With WC in SIESTA 5.4.2, the minimum direct gap, formation energy and volume per atom were calculated for 21 crystals that contain scandium. The results are listed in the table.

<table>
<tr><th>crystal</th><th>structure</th><th>minimum direct gap (eV)</th><th>formation energy (eV/atom)</th><th>volume per atom (Å³)</th></tr>
<tr><td>ScGaInBN4</td><td>P2/m</td><td>1.6</td><td>-0.6885</td><td>12.88</td></tr>
<tr><td>ScGaCu2O4</td><td>P-3m1</td><td>1.5</td><td>-1.9563</td><td>11.84</td></tr>
<tr><td>La2ScAlO6</td><td>C2/m</td><td>4.0</td><td>-3.6054</td><td>11.96</td></tr>
<tr><td>ScTaPb2O6</td><td>P4/mmm</td><td>1.9</td><td>-2.5739</td><td>13.27</td></tr>
<tr><td>ScGa2InSe6</td><td>R3</td><td>0.5</td><td>-0.7651</td><td>23.36</td></tr>
<tr><td>ScGaO3</td><td>R-3c</td><td>3.0</td><td>-2.7173</td><td>11.51</td></tr>
<tr><td>Na2ScTe2F</td><td>Cmmm</td><td>0.6</td><td>-1.5721</td><td>24.98</td></tr>
<tr><td>LaScAl2O6</td><td>P3m1</td><td>3.0</td><td>-3.0207</td><td>11.21</td></tr>
<tr><td>Ba2ScTaO6</td><td>Fm-3m</td><td>3.0</td><td>-3.4306</td><td>13.82</td></tr>
<tr><td>Lu2ScAlO6</td><td>C2/m</td><td>3.8</td><td>-3.5218</td><td>11.02</td></tr>
<tr><td>KScO2</td><td>R-3m</td><td>4.1</td><td>-2.9909</td><td>13.48</td></tr>
<tr><td>ScNbO4</td><td>P2/c</td><td>3.4</td><td>-3.2241</td><td>11.56</td></tr>
<tr><td>ScIn5N6</td><td>P31m</td><td>0.7</td><td>-0.4410</td><td>15.57</td></tr>
<tr><td>NaLiSc2O4</td><td>C2/m</td><td>4.1</td><td>-3.0890</td><td>10.97</td></tr>
<tr><td>ScGaN2</td><td>R-3m</td><td>2.8</td><td>-1.2963</td><td>10.43</td></tr>
<tr><td>ScTaPb2O6</td><td>Fm-3m</td><td>2.5</td><td>-2.5990</td><td>13.27</td></tr>
<tr><td>ScCuS2</td><td>P3m1</td><td>1.5</td><td>-1.4510</td><td>17.69</td></tr>
<tr><td>Sc5AlN6</td><td>P-6m2</td><td>1.4</td><td>-2.0716</td><td>12.74</td></tr>
<tr><td>Y2ScAlO6</td><td>R3</td><td>4.6</td><td>-3.5908</td><td>12.03</td></tr>
<tr><td>ScAlGaInO6</td><td>R3</td><td>2.9</td><td>-2.5593</td><td>10.71</td></tr>
<tr><td>ScGaO3</td><td>P3m1</td><td>2.5</td><td>-2.6789</td><td>10.84</td></tr>
</table>

When the crystals are compared, a higher formation energy is usually matched by a smaller minimum direct gap. ScGaInBN4 is an exception. Its formation energy is higher than that of Na2ScTe2F (-0.6885 eV/atom against -1.5721 eV/atom). Yet its minimum direct gap, 1.6 eV, is larger than that of Na2ScTe2F, 0.6 eV.

The tendency is likewise broken by KScO2 and Ba2ScTaO6. For KScO2, a formation energy of -2.9909 eV/atom is obtained. For Ba2ScTaO6, -3.4306 eV/atom is obtained. So KScO2 has the higher formation energy. Its minimum direct gap of 4.1 eV is still larger than that of Ba2ScTaO6 (3.0 eV). The crystals that contain oxygen number 14. A mean formation energy of -2.9684 eV/atom is found for them, against -1.1837 eV/atom for the rest. Of all entries, the formation energy of ScIn5N6 is highest (-0.4410 eV/atom). That of La2ScAlO6 is lowest (-3.6054 eV/atom).